## A table of maximum gap near the Fermi level and change in volume per atom for cadmium-doped crystals

In the table that follows, each of 13 cadmium-doped crystals is listed with its maximum gap near the Fermi level and change in volume per atom, as calculated in VASP 6.6.1 with PBEsol.

```
crystal     crystal structure                                                                defect  max. gap near the Fermi level (eV)  change in volume (%)
ScGa2InO6               P-3m1                                            Cd-doped, cell of 30 atoms                               1.822                 3.125
MnNiO3                    R-3                                            Cd-doped, cell of 40 atoms                               0.698                 3.057
BAs               zinc blende                                            Cd-doped, cell of 54 atoms                               0.643                 2.989
Li4Zn4As3P              P-43m                                            Cd-doped, cell of 24 atoms                               0.753                 2.457
Mg4ZnO5                  R-3m                                            Cd-doped, cell of 40 atoms                               2.576                 2.305
Al3Ga2InN6               P3m1                                            Cd-doped, cell of 36 atoms                               1.050                 1.958
MgZn2O3                    Cm                                            Cd-doped, cell of 36 atoms                               1.264                 1.838
Ga5In3N8                 P3m1                                            Cd-doped, cell of 48 atoms                               0.217                 1.478
Zn2TeSe                 P-4m2                                            Cd-doped, cell of 32 atoms                               0.850                 1.356
AlGaAsP                  Pmm2                                            Cd-doped, cell of 32 atoms                               1.002                 1.068
Al2InP3                  P3m1  Cd-doped, −2.4% biaxial strain in the (0001) plane, cell of 24 atoms                               0.798                 0.510
GaInCu2O4               P-3m1                                            Cd-doped, cell of 32 atoms                               0.638                 0.216
KNbO3                     R3m                                            Cd-doped, cell of 35 atoms                               1.754                -1.376
```

The maximum gap near the Fermi level is largest for Cd-doped Mg4ZnO5, at 2.576 eV, and smallest for Cd-doped Ga5In3N8, at 0.217 eV. If we compare the maximum gap near the Fermi level with the change in volume per atom, no clear pattern emerges from these crystals.